Listed below are 15 crystals that contain gallium. Their formation energy and mean nearest-neighbour distance were calculated in VASP with PBEsol. The mean atomic mass is not calculated but taken from the formula.

| crystal | formation energy (eV/atom) | mean atomic mass (u) | mean nearest-neighbour distance (Å) |
|---|---|---|---|
| Ta3BeGa (Cmmm) | -0.26 | 124 | 2.4333 |
| HfGaCo (P-62m) | -0.61 | 102 | 2.5298 |
| AlGaIn8As10 (Cm) | -0.22 | 88 | 2.5643 |
| GaAlSb2 (F-43m) | -0.11 | 85 | 2.6546 |
| Al2GaSb3 (Cm) | -0.11 | 81 | 2.6573 |
| GaAlAs2 (F-43m) | -0.37 | 62 | 2.4547 |
| GaCo3SnS2 (R-3m) | -0.45 | 61 | 2.2557 |
| Ga4InAsP4 (I-4) | -0.34 | 59 | 2.3824 |
| Y3GaP4 (Pm-3m) | -1.13 | 58 | 2.7720 |
| ScGaSeS2 (P2/m) | -0.97 | 52 | 2.4533 |
| Ga3SbN4 (P3m1) | -0.20 | 48 | 1.9751 |
| ScGa2InN4 (Imma) | -0.53 | 44 | 2.1567 |
| AlGaS3 (R3c) | -0.83 | 39 | 2.3709 |
| Sc2AlGaN4 (P3m1) | -1.34 | 30 | 1.9622 |
| Na6AlGaF12 (R-3m) | -2.90 | 23 | 2.0244 |

On the whole, the larger the mean nearest-neighbour distance, the higher the mean atomic mass. For Y3GaP4 the mean nearest-neighbour distance is larger than for Ta3BeGa (2.7720 Å, 2.4333 Å), but the mean atomic mass is lower (58 u, 124 u). Ta3BeGa and ScGaSeS2 have nearly the same mean nearest-neighbour distance (2.4333 Å, 2.4533 Å) but clearly different mean atomic mass (124 u, 52 u).